For 16 elemental crystals, the table gives the Fermi velocity and density of states near the Fermi level. These are calculated values, obtained with PBE in Elk 10.4.9. The crystal structures were relaxed beforehand with r2SCAN.

```
crystal  structure  mean Fermi velocity (×10⁵ m/s)  DOS within 0.2 eV of the Fermi level (states/eV per atom)
Bi           Pm-3m                           16.73                                                      0.553
Al             bcc                           16.29                                                      0.408
Al             fcc                           14.88                                                      0.385
Ag        P6_3/mmc                           13.56                                                      0.278
Si        I4_1/amd                           12.60                                                      0.351
Mo             bcc                            7.92                                                      0.621
Ir             fcc                            7.81                                                      0.926
Rh             fcc                            6.03                                                      1.331
Nb             bcc                            5.57                                                      1.528
Re             hcp                            5.51                                                      0.850
Pt             fcc                            4.25                                                      1.817
Pt             hcp                            3.85                                                      1.835
Fe             bcc                            3.82                                                      0.988
La             hcp                            3.24                                                      2.053
Ti             bcc                            2.83                                                      2.454
La             bcc                            2.76                                                      2.993
```

In general, crystals with a higher density of states near the Fermi level have a lower Fermi velocity, although the relation is only approximate. Compare Bi and Ag. The density of states near the Fermi level is higher for Bi (0.553 states/eV per atom against 0.278 states/eV per atom), but the Fermi velocity of Bi is higher (16.73 ×10⁵ m/s against 13.56 ×10⁵ m/s), contrary to the trend. The density of states near the Fermi level spans from 0.278 states/eV per atom for Ag to 2.993 states/eV per atom for La (bcc).